### Computed density and volume per atom for crystals that contain tungsten

Below: density and volume per atom for 15 crystals that contain tungsten, as calculated with PBEsol in GPAW. The mean atomic mass was added from the formula and did not come from the calculations.

```
crystal           density (g/cm³)  mean atomic mass (u)  volume per atom (Å³)
NbWSi4 (F222)               7.731                 64.85                 13.93
WMoSi4 (Cmme)               8.120                 65.36                 13.37
Ti2VWS8 (Cmm2)              4.463                 48.92                 18.20
MnWO4 (P2/c)                7.441                 50.46                 11.26
W3Si4Ge2 (C2/m)            10.725                 89.90                 13.92
VW (R-3m)                  13.561                117.39                 14.37
Sr2WMoO8 (I-4)              5.606                 48.59                 14.39
AlPtW6 (P-4m2)             17.884                165.64                 15.38
TiRu2W (P4/mmm)            12.575                108.46                 14.32
Hf4WC5 (Immm)              13.500                 95.79                 11.78
ReW2MoO12 (P4mm)            6.384                 52.61                 13.69
TiW (R-3m)                 11.948                115.85                 16.10
TaWC2 (R-3m)               15.246                 97.20                 10.59
W2Mo (P-3m1)               16.477                154.54                 15.58
Co2RhW (P4/mmm)            13.745                101.15                 12.22
```

The table showed a tendency for the mean atomic mass to be higher in crystals whose density was higher. TaWC2 and TiW were one exception. Although TaWC2 had the higher density (15.246 g/cm³, against 11.948 g/cm³ for TiW), its mean atomic mass of 97.20 u was lower than the 115.85 u of TiW. TiW had heavier atoms than TaWC2 and was still less dense. This followed entirely from the larger volume per atom, 16.10 Å³ compared with 10.59 Å³, since density is mean atomic mass over volume per atom.